**A table of distance to the site's neighbours and density of states near the Fermi level for point defects in crystals that contain aluminium**

For 8 point defects in crystals that contain aluminium, the distance to the site's neighbours and density of states near the Fermi level were calculated with HSE06, using the unnamed plane-wave code. The results are gathered in the table below.

| crystal | crystal structure | defect | mean distance to neighbours (Å) | DOS within 0.4 eV of the Fermi level (states/eV per atom) |
|---|---|---|---|---|
| Al5Mo | P6_322 | 25% Mn | 2.726 | 0.17 |
| AlPt | P2_13 | Sn-doped, cell of 32 atoms | 2.824 | 0.19 |
| AlNi3 | Cu3Au type | Fe-doped, cell of 32 atoms | 2.529 | 0.25 |
| Al2Pt | antifluorite | 25% Zn | 2.611 | 0.31 |
| Al2Cu | I4/mcm | 12.5% V | 2.572 | 0.34 |
| Al | I4/mmm | 6.25% Ir | 2.778 | 0.34 |
| AlPt3 | I4/mcm | Si-doped, cell of 32 atoms | 2.738 | 0.38 |
| AlRu | CsCl type | Mg-doped, cell of 32 atoms | 2.625 | 0.62 |

The density of states near the Fermi level and the distance to the site's neighbours seem to vary independently of each other in this table. Among the crystals in the table, Mg-doped AlRu has the highest density of states near the Fermi level (0.62 states/eV per atom), and Al5Mo with 25% Mn has the lowest density of states near the Fermi level (0.17 states/eV per atom).